The mean nearest-neighbour distance, minimum direct gap and electron affinity shown here were calculated for 10 films that contain selenium with VASP 6.6.1 at the r2SCAN level.

| crystal | crystal structure | film | mean nearest-neighbour distance (Å) | minimum direct gap (eV) | electron affinity (eV) |
|---|---|---|---|---|---|
| Pb4Te2SeS(010) | C2/m | 6.6 Å | 2.912 | 0.361 | 4.29 |
| TlSe(101) | I4/mcm | 10.8 Å | 2.761 | 1.180 | 4.18 |
| NaInSe2(11-20) | R-3m | 9.9 Å | 2.710 | 1.452 | 3.70 |
| Cd3TeSe2(110) | Cmc2_1 | 13.0 Å | 2.648 | 1.632 | 4.21 |
| MgCd2Te2Se(11-20) | P3m1 | 4.5 Å | 2.645 | 2.746 | 3.18 |
| ZnCd2TeSe2(11-20) | P3m1 | 8.8 Å | 2.544 | 1.835 | 3.98 |
| MgZnSeS(11-20) | P3m1 | 6.0 Å | 2.365 | 3.224 | 3.07 |
| Zn5TeSeS3(010) | Imm2 | 7.9 Å | 2.342 | 1.954 | 3.42 |
| Zn2BeSeS2(11-20) | P3m1 | 5.6 Å | 2.197 | 2.806 | 3.58 |
| Cu2SiSeS2(010) | Imm2 | 11.0 Å | 2.180 | 0.667 | 4.00 |

For most crystals, the larger the minimum direct gap, the smaller the electron affinity. Compare Cd3TeSe2(110) and Cu2SiSeS2(010). With 1.632 eV, the minimum direct gap of Cd3TeSe2(110) is larger than the 0.667 eV of Cu2SiSeS2(010), yet its electron affinity, 4.21 eV, is larger than 4.00 eV. The largest electron affinity belongs to Pb4Te2SeS(010) with 4.29 eV, the smallest electron affinity to MgZnSeS(11-20) with 3.07 eV. Splitting the table by whether the crystals contain zinc gives a mean electron affinity of 3.51 eV for those 4 and 3.93 eV for the others.